**Calculated density of states near the Fermi level and work function of films that contain sulfur**

This table contains calculated density of states near the Fermi level and work function for 10 films that contain sulfur. Method: r2SCAN. Program: VASP. Lattice parameters and atomic positions come from an earlier relaxation with PBEsol.

\begin{tabular}{lrrrr}
\hline
crystal & crystal structure & film & DOS within 0.2 eV of the Fermi level (states/eV per atom) & work function (eV) \\
\hline
NiS2(110) & Pa-3 & 5.9 Å & 0.66 & 5.171 \\
TlNi2S2(101) & I4/mmm & 3.6 Å & 0.62 & 4.705 \\
PdS(11-20) & NiAs type & 9.0 Å & 0.53 & 5.183 \\
ScS(110) & rock salt & 7.3 Å & 0.51 & 3.067 \\
MoCS(010) & Cmc2\_1 & 20.2 Å & 0.40 & 4.828 \\
Zr2CS(11-20) & P6\_3/mmc & 5.1 Å & 0.39 & 3.250 \\
NiS(11-20) & R3m & 18.8 Å & 0.39 & 5.319 \\
Sc3Pb2S5(110) & – & 9 Å, Pb at the surface & 0.37 & 2.967 \\
Ag3SO3(010) & – & 9 Å, S at the surface & 0.35 & 5.890 \\
MnS2(001) & Pa-3 & 5.4 Å & 0.19 & 4.398 \\
\hline
\end{tabular}

Across the table, the work function ranges from 2.967 eV for Sc3Pb2S5(110) to 5.890 eV for Ag3SO3(010). The data give no consistent trend of density of states near the Fermi level with work function.